**Crystals that contain carbon: density of states near the Fermi level and Fermi velocity**

For 12 crystals that contain carbon, density of states near the Fermi level and Fermi velocity were computed with PBE, using FLEUR MaX-R8.1, and are collected below. Mean atomic mass comes from the chemical formula, not from the calculations.

| crystal | structure | DOS within 0.2 eV of the Fermi level (states/eV per atom) | mean atomic mass (u) | mean Fermi velocity (×10⁵ m/s) |
|---|---|---|---|---|
| TiVC2 | P4/mmm | 0.43 | 30.7 | 4.251 |
| V2BC | P4/mmm | 0.46 | 31.2 | 3.704 |
| Ni2CN | P4/mmm | 0.79 | 35.9 | 3.387 |
| NbVC2 | P4/mmm | 0.53 | 42.0 | 5.000 |
| NbCrC | P3m1 | 0.49 | 52.3 | 3.691 |
| NbMoCN | R3m | 0.39 | 53.7 | 5.222 |
| WSiC2 | R3m | 0.40 | 59.0 | 3.350 |
| VWC2 | P-6m2 | 0.53 | 64.7 | 4.612 |
| HfNbC2 | P4/mmm | 0.30 | 73.9 | 6.937 |
| TaNbC2 | P4/mmm | 0.34 | 74.5 | 8.478 |
| GeSn2C | P3m1 | 0.22 | 80.5 | 3.810 |
| TiWC | P3m1 | 0.32 | 81.2 | 2.202 |

The highest density of states near the Fermi level in the table belongs to Ni2CN (0.79 states/eV per atom), the lowest density of states near the Fermi level to GeSn2C (0.22 states/eV per atom). There is a general tendency for a higher mean atomic mass to come with a lower density of states near the Fermi level. Compared with TiVC2, VWC2 has a higher mean atomic mass, 64.7 u against 30.7 u, and nevertheless a higher density of states near the Fermi level, 0.53 states/eV per atom against 0.43 states/eV per atom. One more exception: NbVC2 has a higher mean atomic mass than V2BC (42.0 u against 31.2 u), and yet its density of states near the Fermi level of 0.53 states/eV per atom is higher than V2BC's 0.46 states/eV per atom.